Table of band gap, lattice parameter a and Debye temperature for crystals with the zinc-blende structure that contain selenium

This page lists the band gap, lattice parameter a and Debye temperature of 7 crystals with the zinc-blende structure that contain selenium. I calculated all values with PBEsol in VASP.

\begin{tabular}{lrrr}
\hline
crystal & band gap (eV) & a (Å) & elastic Debye temperature (K) \\
\hline
CdSe & 0.47 & 6.0901 & 182 \\
HgSe & 0.00 & 6.1458 & 145 \\
BeSe & 2.46 & 5.1348 & 452 \\
ZnSe & 1.23 & 5.6381 & 275 \\
NiSe & 0.00 & 5.2500 & 172 \\
MnSe & 0.00 & 5.8163 & 187 \\
MgSe & 2.52 & 5.9365 & 242 \\
\hline
\end{tabular}

ZnSe 1.23 eV, CdSe 0.47 eV, HgSe 0.00 eV: replacing one element by heavier members of its group lowers the band gap at every step. Crystals with a higher Debye temperature mostly have a larger band gap as well, though not in every case. One exception is BeSe: its Debye temperature is higher than that of MgSe (452 K against 242 K), yet its band gap is smaller (2.46 eV against 2.52 eV).